**Crystals of two elements: transverse speed of sound and mean nearest-neighbour distance**

The table lists the transverse speed of sound and mean nearest-neighbour distance of 16 crystals of two elements, calculated with PET-OMat-S in UPET. The mean atomic mass needs no calculation beyond the formula.

<table>
<tr><th>crystal</th><th>structure</th><th>transverse speed of sound (km/s)</th><th>mean atomic mass (u)</th><th>mean nearest-neighbour distance (Å)</th></tr>
<tr><td>Sn3N4</td><td>Fd-3m</td><td>3.63</td><td>59</td><td>2.1452</td></tr>
<tr><td>CoCu3</td><td>C2/m</td><td>2.59</td><td>62</td><td>2.4986</td></tr>
<tr><td>ZrAg</td><td>R-3m</td><td>1.47</td><td>100</td><td>3.0194</td></tr>
<tr><td>SrTe</td><td>rock salt</td><td>2.07</td><td>108</td><td>3.3630</td></tr>
<tr><td>SiSn</td><td>P2_1</td><td>2.25</td><td>73</td><td>2.5709</td></tr>
<tr><td>CoRh</td><td>P-3m1</td><td>3.31</td><td>81</td><td>2.5135</td></tr>
<tr><td>ZnTe</td><td>R3m</td><td>1.93</td><td>96</td><td>2.6768</td></tr>
<tr><td>RhRu3</td><td>Imm2</td><td>3.60</td><td>102</td><td>2.6508</td></tr>
<tr><td>Si7Ge</td><td>Amm2</td><td>4.66</td><td>34</td><td>2.3716</td></tr>
<tr><td>HfW</td><td>Cmmm</td><td>1.63</td><td>181</td><td>2.8460</td></tr>
<tr><td>Ge7C</td><td>P-43m</td><td>2.83</td><td>65</td><td>2.2466</td></tr>
<tr><td>Li2S</td><td>P6_3/mmc</td><td>3.89</td><td>15</td><td>2.2995</td></tr>
<tr><td>TaW5</td><td>Cmmm</td><td>2.54</td><td>183</td><td>2.7528</td></tr>
<tr><td>PdTe2</td><td>Pa-3</td><td>1.53</td><td>121</td><td>2.7683</td></tr>
<tr><td>TiZn2</td><td>cubic Laves</td><td>3.14</td><td>60</td><td>2.6702</td></tr>
<tr><td>W4Mo3</td><td>Fmmm</td><td>2.94</td><td>146</td><td>2.7475</td></tr>
</table>

- Si7Ge has the highest transverse speed of sound, 4.66 km/s, and ZrAg the lowest, 1.47 km/s.
- As a rule, where the transverse speed of sound is higher, the mean nearest-neighbour distance is smaller.
- Exceptions exist. For RhRu3, the transverse speed of sound is 3.60 km/s and the mean nearest-neighbour distance 2.6508 Å, for Ge7C they are 2.83 km/s and 2.2466 Å, so the transverse speed of sound of RhRu3 is higher while its mean nearest-neighbour distance is larger.